Crystals of space group Fm-3m: elastic constant C11, mean nearest-neighbour distance, formation energy and maximum zone-centre phonon frequency without LO shift

For 12 crystals of space group Fm-3m I calculated the elastic constant C11, mean nearest-neighbour distance, formation energy and maximum zone-centre phonon frequency without LO shift with PET-MAD-S 1.6, using UPET, and collected the results below.

<table>
<tr><th>crystal</th><th>C11 (GPa)</th><th>mean nearest-neighbour distance (Å)</th><th>formation energy (eV/atom)</th><th>max. phonon at Γ, no LO shift (cm⁻¹)</th></tr>
<tr><td>Rb2PbClF6</td><td>4.6</td><td>2.40</td><td>-2.1329</td><td>493.9</td></tr>
<tr><td>Cs2TeBrF6</td><td>25.9</td><td>2.42</td><td>-2.2468</td><td>469.4</td></tr>
<tr><td>K2AuAsCl6</td><td>32.5</td><td>2.73</td><td>-1.2286</td><td>292.8</td></tr>
<tr><td>Na6I3N</td><td>34.7</td><td>2.66</td><td>-0.8793</td><td>437.9</td></tr>
<tr><td>K2AgWI6</td><td>40.5</td><td>3.04</td><td>-0.6767</td><td>159.6</td></tr>
<tr><td>InCu7</td><td>159.2</td><td>2.62</td><td>0.0516</td><td>260.0</td></tr>
<tr><td>InMo3</td><td>217.6</td><td>2.79</td><td>0.3389</td><td>214.1</td></tr>
<tr><td>InPt7</td><td>253.0</td><td>2.81</td><td>-0.2172</td><td>194.1</td></tr>
<tr><td>Pt7Sn</td><td>272.2</td><td>2.82</td><td>-0.1963</td><td>189.6</td></tr>
<tr><td>AlPt7</td><td>290.0</td><td>2.77</td><td>-0.3472</td><td>212.0</td></tr>
<tr><td>Rh7Sn</td><td>331.9</td><td>2.73</td><td>-0.1173</td><td>245.9</td></tr>
<tr><td>AlIr7</td><td>413.0</td><td>2.71</td><td>-0.2036</td><td>254.5</td></tr>
</table>

AlIr7 has the highest elastic constant C11 in the table at 413.0 GPa, and Rb2PbClF6 the lowest at 4.6 GPa. There is a rough trend. A higher elastic constant C11 usually comes with a higher formation energy. Compare AlPt7 and InCu7: AlPt7 has an elastic constant C11 of 290.0 GPa and InCu7 one of 159.2 GPa, so AlPt7 has the higher elastic constant C11. Its formation energy is lower, though: -0.3472 eV/atom for AlPt7, 0.0516 eV/atom for InCu7. Splitting the table: 3 crystals contain platinum, and their mean elastic constant C11 is 271.7 GPa, against 140.0 GPa for the remaining ones.